### Calculated band gaps for crystals that contain potassium

This table holds calculated band gaps for 17 crystals that contain potassium. The method was r2SCAN, run in GPAW. Before these calculations, each crystal structure had been relaxed with PBE. One column is different: the mean atomic mass is taken from the formula, not from the calculations.

```
crystal               band gap (eV)  mean atomic mass (u)
KMgSb (P4/nmm)                  1.8                  61.7
K3P (P6_3/mmc)                  0.6                  37.1
K2Cd2SbP (P3m1)                 0.0                  76.0
K2Au2I3Br3 (Fmm2)               0.6                 109.3
K4ZnAsP (R3m)                   1.2                  46.8
K3LiCr2O8 (P-3m1)               3.1                  25.4
KNa (CsCl type)                 0.0                  31.0
KTlCl2 (P4/mmm)                 3.2                  78.6
CsKBr2 (P4/mmm)                 4.5                  83.0
KNbO3 (R3m)                     2.8                  36.0
KTaO3 (R3m)                     2.6                  53.6
K2AgSbCl6 (Fm-3m)               1.6                  52.1
K2PtC2 (P-3m1)                  1.1                  59.5
K2SnAs2S6 (P-3)                 1.3                  49.0
KInIr (half-Heusler)            0.0                 115.4
K8SeO3 (Pm-3m)                  1.8                  36.6
KC8 (Fddd)                      0.0                  15.0
```

Knowing the band gap of a crystal here does not help to guess its mean atomic mass.

Not all of these crystals are known to be makeable. Some exist only on paper, and these calculations do not settle the matter.